For 15 crystals of four elements we computed the band gaps at the N12-SX level in VASP 6.6.1. The results are given in the following table. The crystal structures used here had been relaxed beforehand with r2SCAN. We list the mean atomic mass for reference. It is taken from the formula rather than computed.

| crystal | structure | band gap (eV) | mean atomic mass (u) |
|---|---|---|---|
| Zn2SiSnO6 | R3 | 4.24 | 37 |
| CaAlPO | P6_3mc | 3.21 | 29 |
| CaAlAsO | P6_3mc | 2.90 | 39 |
| Ti2FeNiO6 | R3 | 2.41 | 31 |
| AlGaCu2S4 | I-42m | 2.27 | 44 |
| CaAlSbO | P6_3mc | 1.95 | 51 |
| AlIn2AsP2 | Cm | 1.88 | 66 |
| CaAlBiO | P6_3mc | 1.60 | 73 |
| GaTlCu2S4 | I-42m | 0.61 | 66 |
| CoNiPd2Si4 | Pm | 0.00 | 55 |
| NiPd2RuSi4 | Pm | 0.00 | 61 |
| TiWSiC | R3m | 0.00 | 68 |
| TaVSi2As2 | P4mm | 0.00 | 73 |
| SrCaNi8Sn4 | I422 | 0.00 | 77 |
| SrCaPd8Sn4 | I422 | 0.00 | 104 |

The series CaAlPO 3.21 eV, CaAlAsO 2.90 eV, CaAlSbO 1.95 eV, CaAlBiO 1.60 eV differs in one element only, taken further down the same group each time. The band gap goes down at each step. On the whole, the band gap goes down as the mean atomic mass goes up: where the mean atomic mass is higher, the band gap is mostly smaller. The trend does not hold for CaAlBiO and CoNiPd2Si4. The mean atomic mass is 73 u for CaAlBiO and 55 u for CoNiPd2Si4, while the band gap is 1.60 eV for CaAlBiO, which is larger than the 0.00 eV of CoNiPd2Si4. On average, the band gap is 2.72 eV for the 6 crystals that contain oxygen and 0.53 eV for all others.